This table gives calculated values of elastic constant C33, Poisson's ratio and elastic constant C11 for 12 crystals that contain lead. The calculations were done with PBE in VASP. The mean atomic mass is fixed by the formula alone, so it does not depend on the calculations.

| crystal | structure | C33 (GPa) | Poisson's ratio | mean atomic mass (u) | C11 (GPa) |
|---|---|---|---|---|---|
| MgPb3 | P-6m2 | 49.3 | 0.401 | 161 | 53.9 |
| CdPbTeSe | R3m | 68.2 | 0.326 | 132 | 71.1 |
| Pb2SeS | R-3m | 74.3 | 0.259 | 131 | 85.7 |
| SnPbSe2 | R-3m | 71.7 | 0.248 | 121 | 82.5 |
| CdPbAs2 | P-4m2 | 54.9 | 0.326 | 117 | 66.6 |
| Ge2PbSe3 | P-3m1 | 89.4 | 0.217 | 98 | 98.3 |
| PtPb3S8 | R-3m | 77.1 | 0.250 | 89 | 51.1 |
| MgPbSeS | R3m | 95.9 | 0.276 | 86 | 90.9 |
| Mg2PbSe3 | P-3m1 | 100.8 | 0.259 | 82 | 91.9 |
| Ge2PbS3 | P-3m1 | 101.8 | 0.219 | 75 | 107.0 |
| Sr2HfPbO6 | P4/mmm | 265.9 | 0.265 | 66 | 274.6 |
| Li2PbTeO6 | R3 | 182.9 | 0.238 | 44 | 181.8 |

The elastic constant C11 ranges from 51.1 GPa for PtPb3S8 up to 274.6 GPa for Sr2HfPbO6. As a rule, crystals with a higher elastic constant C33 also have a higher elastic constant C11, though there are exceptions. Compared with CdPbTeSe, PtPb3S8 has the higher elastic constant C33 (77.1 GPa against 68.2 GPa), yet its elastic constant C11 of 51.1 GPa is lower than the 71.1 GPa of CdPbTeSe.